# Crystals that contain tungsten: densities of states near the Fermi level

Using CP2K 2026.2 and optB88-vdW, I worked out the densities of states near the Fermi level of 10 crystals that contain tungsten. The results are gathered in the table. All structures were first relaxed with PBE, and the calculations start from those. Unlike the other values, the mean atomic mass comes straight from the chemical formula.

```
crystal         mean atomic mass (u)  DOS within 0.2 eV of the Fermi level (states/eV per atom)
WSi2 (I4/mmm)                  80.00                                                      0.092
HfWC2 (R-3m)                   96.59                                                      0.284
W4Mo (C2/m)                   166.26                                                      0.502
WSiC2 (P6_3mc)                 58.99                                                      0.359
AlWN (P4/nmm)                  74.94                                                      0.279
ZrWPBr (Pmm2)                  96.49                                                      0.325
NbW2CN2 (P3m1)                 83.44                                                      0.340
WP2 (C2/m)                     81.93                                                      0.309
WMoSi4 (C2/m)                  65.36                                                      0.087
WMoN2 (Imm2)                   76.95                                                      0.539
```

The highest density of states near the Fermi level in the table belongs to WMoN2, at 0.539 states/eV per atom, and the lowest to WMoSi4, at 0.087 states/eV per atom. There is no obvious pattern connecting the mean atomic mass with the density of states near the Fermi level in this set. On average, the density of states near the Fermi level is 0.179 states/eV per atom for the 3 crystals that contain silicon and 0.368 states/eV per atom for the rest.